This table lists the substitution energy, distance to the site's neighbours and change in volume per atom of 11 point defects in crystals that contain molybdenum, as calculated with PET-OMat-S+D3(BJ) in UPET 0.3.1.

```
crystal     crystal structure                      defect  substitution energy (eV)  mean distance to neighbours (Å)  change in volume (%)
MoSe2                P6_3/mmc  Ni-doped, cell of 24 atoms                       3.1                             2.49                -0.857
MoS2                 P6_3/mmc  Bi-doped, cell of 24 atoms                       2.0                             2.84                 2.831
WMoSeS3                  P3m1  Bi-doped, cell of 24 atoms                       1.6                             2.87                 1.938
W3MoSe2S6                  Pm   P-doped, cell of 24 atoms                       1.4                             2.45                -0.833
WMo2Se3S3                  Cm  As-doped, cell of 27 atoms                       1.0                             2.57                -0.586
Mo4TeSe4S3                 Cm  Br-doped, cell of 24 atoms                       0.5                             2.57                 0.377
WMo3Se3S5                  Pm  Cl-doped, cell of 24 atoms                       0.0                             2.48                -0.271
WMoS4                   P-6m2  Sc-doped, cell of 24 atoms                      -0.2                             2.48                 1.065
Mo4Te3SeS4                 Cm   V-doped, cell of 24 atoms                      -0.3                             2.41                -1.157
Mo4TeSe3S4               P3m1  Ta-doped, cell of 36 atoms                      -0.3                             2.59                 0.292
CsMo3S3                P6_3/m  Ti-doped, cell of 28 atoms                      -0.7                             2.65                -0.047
```

Distance to the site's neighbours ranges from 2.41 Å for V-doped Mo4Te3SeS4 to 2.87 Å for Bi-doped WMoSeS3. In most cases, the crystals whose distance to the site's neighbours is larger also have a larger change in volume per atom. Compared with Sc-doped WMoS4, As-doped WMo2Se3S3 has the larger distance to the site's neighbours (2.57 Å against 2.48 Å), yet its change in volume per atom, at -0.586 % against 1.065 %, is smaller. For the defect energies, the defects are neutral and the reference for exchanged atoms is the pure elements.